### Shear modulus, bulk modulus, elastic constant C13 and maximum zone-centre phonon frequency without LO shift of crystals that contain platinum

Using UPET at the PET-MAD-S 1.6 level, we obtain the shear modulus, bulk modulus, elastic constant C13 and maximum zone-centre phonon frequency without LO shift for 10 crystals that contain platinum. The table below summarizes them.

```
crystal    structure  shear modulus (GPa)  bulk modulus (GPa)  C13 (GPa)  max. phonon at Γ, no LO shift (cm⁻¹)
Al5PtW2       P4/mmm                 81.6              171.64      101.7                                   359
NbPtMo2     P4_2/mmc                 67.9              206.93      134.1                                   303
NbAlPtRu        P4mm                 65.4              199.82      166.2                                   333
Al2CuPt         P3m1                 49.1              123.73       93.2                                   379
Al4CuPt         R-3m                 48.1              107.42       71.2                                   287
LaYPt4Si4       P4mm                 40.9              136.72      118.3                                   368
Ti3PtS8         R-3m                 29.6               50.15       23.2                                   367
Ga3Pt2Sn         R3m                 16.9              101.93       90.6                                   178
Sr2AgPt          R3m                 13.6               35.48       14.8                                   169
Hg3Pt2Sn         R3m                 10.1               91.30       82.5                                   151
```

The elastic constant C13 spans a range from 14.8 GPa for Sr2AgPt to 166.2 GPa for NbAlPtRu. As a rule, though not without exception, the crystals with the higher elastic constant C13 also show the higher bulk modulus. NbAlPtRu and NbPtMo2 depart from the trend. With an elastic constant C13 of 166.2 GPa, NbAlPtRu exceeds NbPtMo2 (134.1 GPa), yet the bulk modulus of NbAlPtRu, 199.82 GPa, is lower than that of NbPtMo2, 206.93 GPa.